## Table of mean nearest-neighbour distance, lattice parameter c and density for crystals of space group P-3m1 that contain platinum

For 7 crystals of space group P-3m1 that contain platinum, this entry gives mean nearest-neighbour distance, lattice parameter c and density as obtained from WC calculations in GPAW. Only the formula is needed for the mean atomic mass, which is therefore not a result of the calculations.

```
crystal	mean nearest-neighbour distance (Å)	mean atomic mass (u)	c (Å)	density (g/cm³)
PdPt2	2.759	165.5	6.7985	18.32
In3Pt2	2.724	146.9	5.5525	12.28
Rb2PtSi2	2.694	84.4	6.6313	3.51
K2PtSi2	2.644	65.9	6.6196	2.98
Na2PtSi2	2.539	59.4	6.6029	3.43
Ga3Pt2	2.533	119.9	5.2454	12.11
Cu3Pt2	2.469	116.2	5.0436	12.89
```

Crystals with a larger lattice parameter c tend to have a larger mean nearest-neighbour distance as well. K2PtSi2 runs against this tendency: its lattice parameter c of 6.6196 Å is larger than that of In3Pt2 (5.5525 Å), yet its mean nearest-neighbour distance, 2.644 Å, is smaller than the 2.724 Å of In3Pt2. Split by whether they contain silicon, the crystals give mean lattice parameters c of 6.6179 Å for the 3 that do and 5.6600 Å for the others. Down one group of the periodic table, with only one element changed, the lattice parameter c rises at each step: Na2PtSi2 6.6029 Å, K2PtSi2 6.6196 Å, Rb2PtSi2 6.6313 Å. In this set the lattice parameter c is largest for PdPt2 (6.7985 Å) and smallest for Cu3Pt2 (5.0436 Å).